Poisson's ratio, elastic constant C44 and lattice parameter c for crystals of space group R-3c that contain oxygen

Using the unnamed code with PBEsol, we calculated the Poisson's ratio, elastic constant C44 and lattice parameter c of 9 crystals of space group R-3c that contain oxygen, and the results are collected in the table.

```
crystal,Poisson's ratio,C44 (GPa),c (Å)
NaBiO3,0.3079,41.5,13.99
Sr3LiAsO6,0.2680,47.1,10.89
ScInO3,0.3380,63.8,14.00
Y2O3,0.3081,65.6,14.95
TaCuO3,0.3919,66.8,14.21
Lu2O3,0.3045,75.3,14.76
LiBiO3,0.2637,79.6,14.22
AlInO3,0.3322,91.8,12.85
Ti2O3,0.3296,97.3,13.88
```

No clear relation between Poisson's ratio and lattice parameter c appears in this table. Among all entries, Y2O3 shows the largest lattice parameter c (14.95 Å) and Sr3LiAsO6 the smallest (10.89 Å).